The table below lists the mean nearest-neighbour distance, density and band gap of 14 crystals of space group I-4 that contain selenium. All values were calculated with PBEsol in VASP.

| crystal | mean nearest-neighbour distance (Å) | density (g/cm³) | band gap (eV) |
|---|---|---|---|
| CuAgHgGeSe4 | 2.445 | 6.50 | 0.000 |
| CuAgHgSnSe4 | 2.481 | 6.50 | 0.000 |
| CuAgHgSiSe4 | 2.403 | 6.31 | 0.000 |
| GaInHgSe4 | 2.486 | 6.27 | 0.712 |
| GaCu2BiSe4 | 2.456 | 6.18 | 0.683 |
| CdCuAgSnSe4 | 2.469 | 5.82 | 0.000 |
| CdCu2SnSe4 | 2.445 | 5.81 | 0.000 |
| In2CdSe4 | 2.610 | 5.53 | 0.851 |
| ZrZnCu2Se4 | 2.424 | 5.52 | 0.828 |
| ZnCu2SiSe4 | 2.351 | 5.35 | 0.664 |
| MgAg2SnSe4 | 2.577 | 5.24 | 0.194 |
| AlInCdSe4 | 2.471 | 5.10 | 1.397 |
| AlAgSiSe4 | 2.360 | 4.78 | 1.833 |
| Al2CdSe4 | 2.440 | 4.52 | 2.025 |

Looking down the table, one sees that the density mostly runs opposite to the band gap: crystals with a larger band gap usually have a lower density. A comparison of GaInHgSe4 with CdCu2SnSe4 runs against this tendency: GaInHgSe4 has a larger band gap (0.712 eV against 0.000 eV), and yet its density, 6.27 g/cm³, is higher than the 5.81 g/cm³ of CdCu2SnSe4.

The tendency is broken again by In2CdSe4 and MgAg2SnSe4. For In2CdSe4 we find a larger band gap than for MgAg2SnSe4, namely 0.851 eV against 0.194 eV, and yet a density of 5.53 g/cm³, which is higher than the 5.24 g/cm³ found for MgAg2SnSe4. The mean band gap is 1.752 eV for the 3 crystals that contain aluminium and 0.357 eV for all other entries.